## Point defects in crystals that contain oxygen: maximum atomic spin moment and maximum gap near the Fermi level

The table below lists the maximum atomic spin moment and maximum gap near the Fermi level of 13 point defects in crystals that contain oxygen. All values were calculated with r2SCAN0 in VASP. The crystal structures themselves come from an earlier relaxation with r2SCAN, a separate method.

| crystal | crystal structure | defect | max. spin moment of an atom (μB) | max. gap near the Fermi level (eV) |
|---|---|---|---|---|
| MgGeO3 | R-3 | Mn-doped, cell of 40 atoms | 4.6 | 5.19 |
| K3NbO8 | I-42m | K vacancy (8-fold site), cell of 23 atoms | 0.1 | 3.97 |
| BeO | wurtzite | 2.78% P | 0.4 | 5.87 |
| MnNiHO3 | Cmc2_1 | Mn vacancy, cell of 23 atoms | 3.1 | 2.60 |
| LuScB2O6 | R-3 | Sc vacancy, cell of 39 atoms | 0.4 | 5.24 |
| HfO2 | P2_1/c | 12.5% Cd | 0.6 | 4.24 |
| HfSiO4 | I4_1/amd | Na-doped, cell of 36 atoms | 0.5 | 4.33 |
| BaCu2O2 | I4_1/amd | Cs-doped, cell of 30 atoms | 0.2 | 1.99 |
| ZrTi3O8 | P2/m | O vacancy (site 2 of 4), cell of 47 atoms | 0.7 | 2.86 |
| Cr2CoO4 | spinel | Co vacancy, cell of 27 atoms | 2.8 | 3.32 |
| GeO2 | rutile | 6.25% P | 0.5 | 2.92 |
| Na2Sb4O11 | R-3c | Na vacancy, cell of 33 atoms | 0.2 | 2.38 |
| LaGaO3 | R-3c | La vacancy, cell of 29 atoms | 0.7 | 2.91 |

The maximum gap near the Fermi level runs from 1.99 eV for Cs-doped BaCu2O2 up to 5.87 eV for BeO with 2.78% P. If you compare the maximum atomic spin moment with the maximum gap near the Fermi level, no clear pattern shows up in this table.